## Worked example: volume per atom, formation energy and density of crystals that contain niobium

The volume per atom, formation energy and density of 9 crystals that contain niobium were calculated with PET-OMat-S in UPET, and the results are collected in the following table. Unlike the other columns, the mean atomic mass needs no calculation of this kind, since it follows from the formula.

| crystal | structure | volume per atom (Å³) | mean atomic mass (u) | formation energy (eV/atom) | density (g/cm³) |
|---|---|---|---|---|---|
| Nb6AlSn | Pm-3 | 18.312 | 87.89 | −0.1720 | 7.970 |
| NbGa3 | I4/mmm | 16.119 | 75.52 | −0.2921 | 7.780 |
| Ta2Nb2SbAs4P3 | Cm | 18.247 | 88.51 | −0.4556 | 8.054 |
| Nb6C5 | C2/m | 12.426 | 56.14 | −0.5879 | 7.502 |
| Ta5NbC6 | Pmmm | 11.260 | 89.14 | −0.6207 | 13.146 |
| TaNbP2 | P1 | 16.043 | 83.95 | −0.9542 | 8.690 |
| TaNb2P3 | Amm2 | 16.119 | 76.61 | −0.9694 | 7.893 |
| HfNb3N4 | C2/m | 11.108 | 64.15 | −1.2475 | 9.590 |
| Zr3NbN4 | Pm-3m | 11.836 | 52.83 | −1.5885 | 7.411 |

The formation energy and the volume per atom tend to rise together: where the formation energy is higher, the volume per atom is usually larger too. One exception is Nb6C5 compared with TaNb2P3. Its formation energy of −0.5879 eV/atom exceeds the −0.9694 eV/atom of TaNb2P3, while its volume per atom of 12.426 Å³ is smaller than the 16.119 Å³ of TaNb2P3. Of all the crystals in the table, Nb6AlSn has the largest volume per atom, 18.312 Å³, and HfNb3N4 the smallest, 11.108 Å³.